### Calculated maximum gap near the Fermi level and maximum atomic spin moment for point defects in crystals that contain oxygen

Below you find the maximum gap near the Fermi level and maximum atomic spin moment for 9 point defects in crystals that contain oxygen. The numbers are calculated values. We used WC in Quantum ESPRESSO. We did not relax the structures with the same method. That step was done with r2SCAN.

| crystal | crystal structure | defect | max. gap near the Fermi level (eV) | max. spin moment of an atom (μB) |
|---|---|---|---|---|
| LaAlO3 | R-3c | 25% Ru | 1.80 | 0.547 |
| BaZrO3 | cubic perovskite | As-doped, cell of 40 atoms | 1.26 | 0.308 |
| ZrHfO4 | I4_1/a | Y-doped, cell of 24 atoms | 4.20 | 0.111 |
| TiO2 | P2_1/c | Ti vacancy, cell of 23 atoms | 1.58 | 0.698 |
| Sc3InO6 | Cm | 16.7% Zn | 3.23 | 0.195 |
| MgZnAl2Ga2O8 | Imm2 | Mg-on-Ga antisite, cell of 28 atoms | 3.64 | 0.132 |
| Li3TaO4 | I-43m | Zn-doped, cell of 32 atoms | 3.16 | 0.166 |
| Si3GeO8 | C2 | Ga-doped, cell of 24 atoms | 4.52 | 0.134 |
| SrMoO4 | I4_1/a | Ta-doped, cell of 24 atoms | 3.57 | 0.171 |

The Ti vacancy in TiO2 has the largest maximum atomic spin moment in the table, at 0.698 μB. Y-doped ZrHfO4 has the smallest maximum atomic spin moment, at 0.111 μB. In most cases a larger maximum atomic spin moment goes with a smaller maximum gap near the Fermi level. LaAlO3 with 25% Ru and As-doped BaZrO3 break the pattern. LaAlO3 with 25% Ru has the larger maximum atomic spin moment, at 0.547 μB against 0.308 μB. Its maximum gap near the Fermi level, 1.80 eV, is larger than the 1.26 eV of As-doped BaZrO3.